Films with (10-10) faces that contain sulfur: calculated surface energy, electron affinity, band gap and ionisation energy

The values in the table were obtained from PBEsol calculations in the unnamed code and cover the surface energy, electron affinity, band gap and ionisation energy of 11 films with (10-10) faces that contain sulfur.

```
crystal	crystal structure	film	surface energy (J/m²)	electron affinity (eV)	band gap (eV)	ionisation energy (eV)
Mg2SnS3(10-10)	P-3m1	13.1 Å	0.8	3.234	0.9	4.128
K2HfSb2S6(10-10)	P-3	5.9 Å	0.4	3.534	0.9	4.462
Pb2SeS(10-10)	R-3m	4.9 Å	0.3	3.604	1.1	4.752
PbSnS2(10-10)	R-3m	5.9 Å	0.4	4.052	0.5	4.503
Al2S3(10-10)	R-3c	7.0 Å	0.6	4.094	2.2	6.254
Zn2CdHg3Se3S3(10-10)	P31m	6.2 Å	0.3	4.235	1.7	5.942
Sn3Te2S(10-10)	P-3m1	7.5 Å	0.4	4.446	0.5	4.920
In2S3(10-10)	R-3c	3.8 Å	0.2	4.461	1.9	6.338
MgCd5SeS5(10-10)	P31m	18.6 Å	0.4	4.461	1.6	6.064
CdS(10-10)	wurtzite	14.3 Å	0.4	4.600	1.3	5.940
ZnHgS2(10-10)	P6_3mc	10.2 Å	0.3	4.763	0.7	5.490
```

The ionisation energy and the band gap mostly rose together: crystals with a higher ionisation energy generally showed a larger band gap. Against this tendency, Sn3Te2S(10-10) had a higher ionisation energy than Mg2SnS3(10-10) (4.920 eV against 4.128 eV) but a band gap that was smaller (0.5 eV against 0.9 eV).